Mean nearest-neighbour distance, maximum zone-centre phonon frequency without LO shift, density and minimum optical phonon frequency computed for crystals that contain oxygen

For 8 crystals that contain oxygen, mean nearest-neighbour distance, maximum zone-centre phonon frequency without LO shift, density and minimum optical phonon frequency were computed at the PET-OMat-S+D3(BJ) level with UPET 0.3.1, as listed below.

| crystal | structure | mean nearest-neighbour distance (Å) | max. phonon at Γ, no LO shift (cm⁻¹) | density (g/cm³) | min. optical phonon at Γ (cm⁻¹) |
|---|---|---|---|---|---|
| Y2SO2 | P-3m1 | 2.38 | 458.4 | 4.96 | 138.14 |
| LaTaO4 | R-3m | 2.13 | 698.0 | 8.61 | −129.69 |
| RbLaMgMoO6 | F-43m | 2.11 | 804.1 | 5.82 | −169.67 |
| K3Cr2CuO8 | P-3m1 | 1.92 | 952.5 | 3.35 | 64.58 |
| CrSbO4 | Cmcm | 1.92 | 762.1 | 5.26 | 106.87 |
| TiZnO3 | Pna2_1 | 1.91 | 758.0 | 5.29 | 83.53 |
| Y2VAlO7 | Cm | 1.84 | 936.3 | 3.92 | 117.19 |
| Ta2NbPO10 | Pmm2 | 1.81 | 970.3 | 6.57 | −544.21 |

A higher maximum zone-centre phonon frequency without LO shift tends to go with a smaller mean nearest-neighbour distance in this set. The trend breaks for RbLaMgMoO6 and TiZnO3. Although the maximum zone-centre phonon frequency without LO shift of RbLaMgMoO6 is higher, at 804.1 cm⁻¹ against 758.0 cm⁻¹, its mean nearest-neighbour distance of 2.11 Å is larger than the 1.91 Å of TiZnO3. The mean nearest-neighbour distance is largest for Y2SO2 at 2.38 Å and smallest for Ta2NbPO10 at 1.81 Å. The table lists imaginary phonon frequencies as negative numbers. Any such entry means the structure is not stable in this form. Whether every crystal here can actually be made is not settled by these calculations, and some are known only on paper.